## Computed mean nearest-neighbour distance and density, crystals that contain rhodium

The unnamed code was used with PBEsol to calculate the mean nearest-neighbour distance and density of the 9 crystals that contain rhodium tabulated below. The column giving mean atomic mass is obtained from each formula and is not an outcome of the calculations.

| crystal | mean nearest-neighbour distance (Å) | density (g/cm³) | mean atomic mass (u) |
|---|---|---|---|
| MgNi2RhC (P4/mmm) | 2.075 | 7.425 | 51 |
| RhP2 (P2_1/c) | 2.250 | 6.165 | 55 |
| MnFeRhSi (F-43m) | 2.481 | 8.541 | 60 |
| Al3NiPtRh (P4mm) | 2.541 | 9.264 | 73 |
| CuRh (WC type) | 2.609 | 10.881 | 83 |
| RhRu (P-3m1) | 2.611 | 12.608 | 102 |
| LuCoRh (Imma) | 2.622 | 12.203 | 112 |
| PdRh7Mo (Imm2) | 2.634 | 12.367 | 103 |
| CuAgRhIr (P3m1) | 2.644 | 13.836 | 117 |

Crystals with a higher mean atomic mass generally also have a larger mean nearest-neighbour distance, although the pattern is not without exceptions. The trend does not hold for LuCoRh and PdRh7Mo. Although LuCoRh has the higher mean atomic mass of the two (112 u versus 103 u), its mean nearest-neighbour distance of 2.622 Å is smaller than that of PdRh7Mo (2.634 Å). CuAgRhIr has the largest mean nearest-neighbour distance of all entries, at 2.644 Å. At the other end is MgNi2RhC, with 2.075 Å.